Comparing formation energy, volume per atom and maximum atomic spin moment across crystals that contain antimony

Below are 12 crystals that contain antimony. Their formation energy, volume per atom and maximum atomic spin moment come from calculations with PBE, run in VASP 6.6.1. The mean atomic mass follows from the formula alone. No calculation of the crystal is needed for it.

| crystal | formation energy (eV/atom) | volume per atom (Å³) | max. spin moment of an atom (μB) | mean atomic mass (u) |
|---|---|---|---|---|
| MnNiSb6 (C2/m) | -0.08 | 24.8 | 2.10 | 105.52 |
| Mn2BiSb (Amm2) | 0.18 | 20.5 | 3.30 | 110.15 |
| Ga6Ni6Sb (Immm) | -0.24 | 14.0 | 0.00 | 68.64 |
| Zr10NiSnSb4 (I422) | -0.63 | 21.6 | 0.00 | 98.54 |
| Ti5CoSb3 (P6_3/mcm) | -0.49 | 17.6 | 0.00 | 73.73 |
| CrSb2 (Pnn2) | 0.05 | 23.1 | 2.63 | 98.51 |
| VWSb2 (P-3m1) | 0.33 | 21.4 | 1.61 | 119.58 |
| V2CrSbC (Cmcm) | -0.19 | 13.5 | 1.49 | 57.53 |
| Zr5FeSb3 (P6_3/mcm) | -0.63 | 20.9 | 1.60 | 97.47 |
| La4Fe3Sb8 (P-4m2) | -0.63 | 26.7 | 2.74 | 113.15 |
| LiNd2AgSb4 (P-4m2) | -0.78 | 25.7 | 3.01 | 111.29 |
| Ni8Pb2Sb (P4/mmm) | 0.10 | 14.3 | 0.00 | 91.43 |

For most crystals here, the mean atomic mass and the maximum atomic spin moment change in the same direction. A higher mean atomic mass usually comes with a larger maximum atomic spin moment. VWSb2 and Mn2BiSb go against this tendency. VWSb2 has the higher mean atomic mass of the two (119.58 u and 110.15 u), but its maximum atomic spin moment of 1.61 μB is smaller than that of Mn2BiSb, which is 3.30 μB.

Another exception is Zr10NiSnSb4 compared with V2CrSbC. Zr10NiSnSb4 has the higher mean atomic mass, 98.54 u against 57.53 u. Yet its maximum atomic spin moment is smaller, 0.00 μB compared with 1.49 μB. Zr10NiSnSb4 has a mean atomic mass of 98.54 u and Zr5FeSb3 one of 97.47 u, so the two are nearly equal in this respect. Their maximum atomic spin moment tells a different story: 0.00 μB for Zr10NiSnSb4, 1.60 μB for Zr5FeSb3.